Using r2SCAN as implemented in the unnamed plane-wave code, the density of states near the Fermi level, maximum shift of a host atom and defect formation energy were calculated for 9 point defects in crystals that contain oxygen. The results are shown below.

```json
[
  {"crystal": "Ti2NbVO8", "crystal structure": "Cmm2", "defect": "Ti vacancy (site 1 of 2), cell of 23 atoms", "DOS within 0.4 eV of the Fermi level (states/eV per atom)": 0.00, "max. shift of a host atom (Å)": 0.3, "defect formation energy (eV)": 7.4},
  {"crystal": "Ba2LuCu3O6", "crystal structure": "P4/mmm", "defect": "Lu interstitial, cell of 49 atoms", "DOS within 0.4 eV of the Fermi level (states/eV per atom)": 0.17, "max. shift of a host atom (Å)": 0.8, "defect formation energy (eV)": -0.5},
  {"crystal": "CoPdO2", "crystal structure": "R-3m", "defect": "Co-on-Pd antisite, cell of 28 atoms", "DOS within 0.4 eV of the Fermi level (states/eV per atom)": 0.18, "max. shift of a host atom (Å)": 0.1, "defect formation energy (eV)": 0.0},
  {"crystal": "WSiGe2O8", "crystal structure": "Cmm2", "defect": "O vacancy (site 3 of 4), cell of 23 atoms", "DOS within 0.4 eV of the Fermi level (states/eV per atom)": 0.21, "max. shift of a host atom (Å)": 0.6, "defect formation energy (eV)": 5.0},
  {"crystal": "Sr2AlMoO6", "crystal structure": "Fm-3m", "defect": "Sr vacancy, cell of 39 atoms", "DOS within 0.4 eV of the Fermi level (states/eV per atom)": 0.26, "max. shift of a host atom (Å)": 0.1, "defect formation energy (eV)": 4.7},
  {"crystal": "TiNbRu2O8", "crystal structure": "Cmmm", "defect": "H interstitial, cell of 25 atoms", "DOS within 0.4 eV of the Fermi level (states/eV per atom)": 0.31, "max. shift of a host atom (Å)": 0.3, "defect formation energy (eV)": -0.3},
  {"crystal": "WSnO4", "crystal structure": "I4_1md", "defect": "Sn vacancy, cell of 23 atoms", "DOS within 0.4 eV of the Fermi level (states/eV per atom)": 0.37, "max. shift of a host atom (Å)": 0.2, "defect formation energy (eV)": -0.4},
  {"crystal": "LaCu7O12", "crystal structure": "Im-3", "defect": "O interstitial, cell of 41 atoms", "DOS within 0.4 eV of the Fermi level (states/eV per atom)": 0.37, "max. shift of a host atom (Å)": 0.5, "defect formation energy (eV)": 2.6},
  {"crystal": "YWO4", "crystal structure": "Cmmm", "defect": "W-on-Y antisite, cell of 24 atoms", "DOS within 0.4 eV of the Fermi level (states/eV per atom)": 0.40, "max. shift of a host atom (Å)": 0.3, "defect formation energy (eV)": 6.2}
]
```

In this set, no crystal has a defect formation energy above that of the Ti vacancy in Ti2NbVO8 (7.4 eV), and none has one below that of the Lu interstitial in Ba2LuCu3O6 (-0.5 eV). If we sort the crystals by maximum shift of a host atom, the defect formation energy goes up and down without a clear pattern. Each defect is neutral, and its energy is taken relative to the pure elements with which atoms are exchanged.